**Table of formation energy, volume per atom and minimum direct gap for crystals that contain oxygen**

We ran PBEsol calculations in CP2K 2026.2 for 8 crystals that contain oxygen. The table shows the resulting formation energy, volume per atom and minimum direct gap. Note on the mass column: these values come from the formulas, not from the calculations.

| crystal | structure | formation energy (eV/atom) | volume per atom (Å³) | minimum direct gap (eV) | mean atomic mass (u) |
|---|---|---|---|---|---|
| YPO4 | I4_1/amd | -3.049 | 11.96 | 5.841 | 30.65 |
| Sr2HfSnO6 | I4/m | -2.876 | 13.58 | 3.829 | 56.84 |
| Zr2Pb3O7 | I4/mmm | -2.259 | 15.31 | 1.958 | 76.34 |
| ScAuO2 | P6_3/mmc | -2.271 | 13.61 | 1.854 | 68.48 |
| TiSiO4 | Pmn2_1 | -2.892 | 9.18 | 1.617 | 23.32 |
| CsYO2 | P6_3/mmc | -2.485 | 20.40 | 1.172 | 63.45 |
| ZrMoO5 | Pm | -2.476 | 13.57 | 1.158 | 38.17 |
| SrSnCO | P3m1 | -0.712 | 19.16 | 0.790 | 58.59 |

A higher mean atomic mass mostly goes with a larger volume per atom here. The tendency does not hold for Zr2Pb3O7 compared with CsYO2. Zr2Pb3O7 has the higher mean atomic mass, 76.34 u against 63.45 u. Its volume per atom of 15.31 Å³ is still smaller than the 20.40 Å³ of CsYO2. Of all entries, CsYO2 has the largest volume per atom, 20.40 Å³. TiSiO4 has the smallest one, 9.18 Å³.